The table lists the elastic constant C44 and lattice parameter a of 7 crystals of space group R-3m that contain hydrogen, calculated with PET-OMat-S in UPET.

```
crystal,C44 (GPa),a (Å)
TiNbH4,29,3.2079
NbSnH4,3,3.5611
LaScH4,35,3.6841
ZrHfV2H8,24,3.1912
LaCeH6,25,3.9018
ZrNbH4,32,3.3251
LaLuH6,23,3.7376
```

At 35 GPa, the elastic constant C44 of LaScH4 is the highest in the set. NbSnH4 has the lowest, 3 GPa. We see no clear trend linking the lattice parameter a to the elastic constant C44 in these data.